### Crystals that contain cadmium: densities of states near the Fermi level

Calculation setup: r2SCAN, code GPAW. The table gives densities of states near the Fermi level for 15 crystals that contain cadmium. Before these calculations, all crystal structures were relaxed with PBE. Unlike the other columns, mean atomic mass follows from the formula and was not calculated.

| crystal | structure | mean atomic mass (u) | DOS within 0.2 eV of the Fermi level (states/eV per atom) |
|---|---|---|---|
| CdPbSeS | Pmm2 | 108 | 0.027 |
| CdSnTeSe | R3m | 109 | 0.088 |
| MnCdTe2 | P-3m1 | 106 | 0.093 |
| Cd2AsF | P-6m2 | 80 | 0.094 |
| CdPbS2 | P4/mmm | 96 | 0.099 |
| Cd2SnTeSe2 | P3m1 | 105 | 0.102 |
| Cd6SiGeO2 | Imm2 | 81 | 0.139 |
| MnCdTe2 | P4/mmm | 106 | 0.210 |
| CdAg2 | Immm | 109 | 0.287 |
| CdTe | rock salt | 120 | 0.343 |
| InCd | WC type | 114 | 0.425 |
| GaCd2Ni3 | P4/mmm | 78 | 0.501 |
| Cd2BiAsTe6 | P31m | 127 | 0.550 |
| Cd2BiAsSe6 | P31m | 98 | 0.658 |
| Zr3Cd | Cu3Au type | 97 | 0.864 |

The density of states near the Fermi level of Zr3Cd is the highest in the set (0.864 states/eV per atom), and that of CdPbSeS is the lowest (0.027 states/eV per atom). There is no discernible trend of mean atomic mass with density of states near the Fermi level among these entries. Calculations of this kind don't show whether all of these crystals can be made. Some of them exist only on paper.